We calculated the volume per atom, minimum direct gap and maximum zone-centre phonon frequency without LO shift of 12 crystals of two elements with PBE+SOC, using SIESTA. The values are collected below. The column for mean atomic mass is taken from the formula of each crystal rather than calculated.

```
crystal             volume per atom (Å³)  minimum direct gap (eV)  max. phonon at Γ, no LO shift (cm⁻¹)  mean atomic mass (u)
CsCl (rock salt)                  44.011                      4.9                                 91.62                 84.18
AgCl (rock salt)                  22.438                      3.0                                 98.69                 71.66
SrO (rock salt)                   17.612                      3.4                                207.89                 51.81
NaBr (rock salt)                  27.430                      4.0                                138.51                 51.45
AlAs (zinc blende)                23.784                      1.8                                352.35                 50.95
ZnO (wurtzite)                    12.296                      1.0                                523.65                 40.69
NaCl (rock salt)                  23.262                      5.0                                174.84                 29.22
LiCl (rock salt)                  17.331                      6.2                                215.77                 21.20
NaF (rock salt)                   13.104                      6.0                                235.91                 20.99
MgO (rock salt)                    9.808                      4.2                                372.23                 20.15
NaH (rock salt)                   14.171                      4.6                                544.10                 12.00
Li2O (Pn-3m)                      12.518                      3.1                                727.20                  9.96
```

CsCl has the largest volume per atom, at 44.011 Å³. MgO has the smallest, at 9.808 Å³. The volume per atom mostly runs against the maximum zone-centre phonon frequency without LO shift. A crystal whose maximum zone-centre phonon frequency without LO shift is higher usually has a smaller volume per atom. AlAs goes against this tendency. Its maximum zone-centre phonon frequency without LO shift is higher than that of SrO (352.35 cm⁻¹ against 207.89 cm⁻¹), yet its volume per atom is larger (23.784 Å³ against 17.612 Å³). Averaged over the 4 crystals that contain chlorine, the volume per atom is 26.761 Å³. For the rest it is 16.340 Å³. Down the group, the volume per atom grows steadily (NaF 13.104 Å³, NaCl 23.262 Å³, NaBr 27.430 Å³).